For 11 crystals that contain barium we calculated the longitudinal speed of sound, formation energy, bulk modulus and transverse speed of sound with MACE-MPA-0, running MACE 0.3.16, and the results are summarised below.

```
crystal	structure	longitudinal speed of sound (km/s)	formation energy (eV/atom)	bulk modulus (GPa)	transverse speed of sound (km/s)
BaSr3Hg2Bi4	Cm	2.373	-0.669	28.02	1.139
Ba10Al10InSn	Pmm2	3.554	-0.315	30.12	2.064
Ba4Se3O	Pm-3m	3.915	-2.001	41.58	2.259
Ba4AlGa3Si4H4	P3m1	4.567	-0.457	49.37	2.717
Ba3ZrPb2O9	P4/mmm	5.169	-2.346	112.93	2.903
PaBa2SmO6	Fm-3m	5.304	-3.438	117.34	2.893
Ba2LaNbO6	C2/m	5.425	-3.134	118.85	2.686
BaNbPO2	P4/mmm	5.687	-1.959	112.40	2.999
Ba2HfNbO6	Fm-3m	5.979	-3.194	153.68	3.311
Ba2TaAlO6	Fm-3m	6.214	-3.135	160.09	3.560
Ba4Zr5PbO15	P4/mmm	6.442	-3.212	152.35	3.603
```

The transverse speed of sound generally follows the longitudinal speed of sound: where one is higher, the other is usually higher. Not every pair fits. Ba2LaNbO6 has a longitudinal speed of sound of 5.425 km/s and Ba3ZrPb2O9 one of 5.169 km/s, yet the transverse speed of sound of Ba2LaNbO6 (2.686 km/s) is lower than that of Ba3ZrPb2O9 (2.903 km/s).

Splitting the table, the 8 crystals that contain oxygen give a mean longitudinal speed of sound of 5.517 km/s, the remainder 3.498 km/s. Ba4Zr5PbO15 has the highest longitudinal speed of sound in the table (6.442 km/s), and BaSr3Hg2Bi4 the lowest longitudinal speed of sound (2.373 km/s).